### Point defects in crystals that contain selenium: change in volume per atom, substitution energy and distance to the site's neighbours

The following values of change in volume per atom, substitution energy and distance to the site's neighbours were obtained by calculation for 20 point defects in crystals that contain selenium. All calculations used PBE+D3(BJ) as implemented in GPAW.

| crystal | crystal structure | defect | change in volume (%) | substitution energy (eV) | mean distance to neighbours (Å) |
|---|---|---|---|---|---|
| Ga4Se3S | P3m1 | C-doped, cell of 32 atoms | -2.28 | 4.699 | 2.111 |
| Ga3InSe3S | P3m1 | Zn-doped, cell of 32 atoms | -1.40 | 0.677 | 2.483 |
| Mo2Se3S | Pmn2_1 | As-doped, cell of 24 atoms | -1.28 | 1.385 | 2.523 |
| TiSn3Se8 | P-3m1 | In-doped, cell of 36 atoms | -1.23 | 0.388 | 2.734 |
| NbSeS | P-6m2 | Mo-doped, cell of 24 atoms | -1.10 | 0.659 | 2.436 |
| WSeS | P3m1 | Cl-doped, cell of 36 atoms | -0.88 | 0.844 | 2.485 |
| TaMoSeS3 | P3m1 | As-doped, cell of 24 atoms | -0.80 | 1.523 | 2.563 |
| HfSe2 | CdI2 type | Cl-doped, −0.75% biaxial strain in the (0001) plane, cell of 27 atoms | 0.14 | -0.654 | 2.677 |
| NbWSe2S2 | P-6m2 | Ta-doped, cell of 24 atoms | 0.16 | 0.151 | 2.564 |
| Hf2TeSe2S | P3m1 | Cl-doped, +1.2% biaxial strain in the (0001) plane, cell of 24 atoms | 0.23 | 0.171 | 2.698 |
| ZrTiTe2Se2 | Pm | Cl-doped, cell of 24 atoms | 0.31 | -0.601 | 2.611 |
| ZrSnSe2S2 | P3m1 | Sb-doped, cell of 24 atoms | 0.37 | 1.011 | 2.651 |
| Zr2SeS3 | P3m1 | Sb-doped, cell of 24 atoms | 0.60 | 2.989 | 2.923 |
| Nb2Se3S | P3m1 | As-doped, cell of 24 atoms | 0.74 | 1.964 | 2.560 |
| Mo2SeS3 | P-3m1 | Te-doped, cell of 36 atoms | 0.97 | 0.815 | 2.686 |
| Ga4Te2SeS | P3m1 | Sn-doped, cell of 32 atoms | 1.18 | 1.062 | 2.761 |
| HfTiSe2S2 | Pm | Bi-doped, cell of 24 atoms | 1.22 | 2.076 | 3.016 |
| TaSe2 | P6_3/mmc | Te-doped, cell of 24 atoms | 1.45 | 0.779 | 2.791 |
| W2Mo2SeS7 | P3m1 | Te-doped, cell of 48 atoms | 1.48 | 1.508 | 2.696 |
| NbWTe2Se2 | P-6m2 | In-doped, cell of 24 atoms | 2.17 | 2.599 | 2.922 |

The change in volume per atom ranges from -2.28 % for C-doped Ga4Se3S to 2.17 % for In-doped NbWTe2Se2. The data show that a larger distance to the site's neighbours is usually found alongside a larger change in volume per atom. As-doped Nb2Se3S and In-doped TiSn3Se8 do not follow the tendency. The change in volume per atom is 0.74 % for As-doped Nb2Se3S and -1.23 % for In-doped TiSn3Se8, so larger for As-doped Nb2Se3S, while the distance to the site's neighbours of As-doped Nb2Se3S (2.560 Å) is smaller than that of In-doped TiSn3Se8 (2.734 Å). The defects considered carry no charge, and the pure elements serve as the reference for added or removed atoms.